For 13 crystals of two elements I have computed the formation energy, volume per atom and bulk modulus with PBEsol, using CP2K. The results are collected in the table below. I have included the mean atomic mass for reference. It is taken from the formula, not computed.

```
crystal	structure	formation energy (eV/atom)	volume per atom (Å³)	bulk modulus (GPa)	mean atomic mass (u)
TaC	rock salt	-0.77	10.9	345	96.48
Ru2P	antifluorite	-0.30	14.0	268	77.70
CeO2	fluorite	-3.46	13.2	193	57.37
PtSb	NiAs type	-0.32	21.2	136	158.42
NbAl3	I4/mmm	-0.42	15.8	129	43.46
CdF2	fluorite	-2.15	13.2	108	50.14
CdO	zinc blende	-1.02	16.4	104	64.20
SiGe	Cm	0.03	21.9	77	50.36
AlSe	rock salt	-0.48	20.1	68	52.98
BaF2	fluorite	-3.87	19.6	61	58.44
InSe	rock salt	-0.46	24.9	59	96.90
SiSn3	Fmm2	0.19	34.1	40	96.05
BaCl2	fluorite	-2.67	32.8	32	69.41
```

Looking down the table, I see that the crystals with a higher bulk modulus mostly show a smaller volume per atom. Consider PtSb and CdO. The bulk modulus is 136 GPa for PtSb and 104 GPa for CdO, so PtSb has the higher bulk modulus. Its volume per atom, however, is larger: 21.2 Å³, as against 16.4 Å³. Of the crystals in the table, TaC has the highest bulk modulus, 345 GPa, and BaCl2 the lowest, 32 GPa.